### Lattice parameter a and Grüneisen parameter of crystals of space group P4_2/mnm

Here we compare 9 crystals of space group P4_2/mnm by their lattice parameter a and Grüneisen parameter. All values come from calculations with r2SCAN in VASP.

```
crystal  a (Å)  Grüneisen parameter at 300 K
BeO       4.61                          0.93
GaN       5.48                          0.76
AlN       5.28                          0.73
Ge        5.58                          0.71
MgO       5.49                          0.68
GaP       6.65                          0.65
InP       7.20                          0.57
AlAs      6.89                          0.55
CdO       6.12                         -0.07
```

- Of all entries, BeO has the largest Grüneisen parameter, at 0.93, and CdO the smallest Grüneisen parameter, at -0.07.
- When we move to crystals whose lattice parameter a is larger, the Grüneisen parameter mostly becomes smaller.
- InP runs against this tendency: its lattice parameter a is larger than that of CdO (7.20 Å against 6.12 Å), yet its Grüneisen parameter is larger (0.57 against -0.07).